Below are calculated mean nearest-neighbour distance and minimum direct gap for 13 single layers. The calculations used PBE+D3(BJ) and ran in CP2K.

| crystal | mean nearest-neighbour distance (Å) | minimum direct gap (eV) |
|---|---|---|
| BN | 1.449 | 4.6 |
| GaInS2 | 2.451 | 2.1 |
| HgI2 | 2.856 | 1.9 |
| Al8Te2Se5S | 2.460 | 1.8 |
| In8Te2Se5S | 2.672 | 1.5 |
| GaInTe2 | 2.708 | 1.3 |
| InSb3S6 | 2.647 | 1.2 |
| In2TeSe | 2.762 | 1.2 |
| BiSbSe3 | 2.872 | 1.1 |
| Sb2TeSe2 | 2.892 | 1.0 |
| BP | 1.848 | 0.9 |
| BAs | 1.952 | 0.8 |
| GeSeS | 2.488 | 0.7 |

Knowing the mean nearest-neighbour distance of a crystal in this table tells you little about its minimum direct gap. BN has the largest minimum direct gap in the table, at 4.6 eV. GeSeS has the smallest, at 0.7 eV.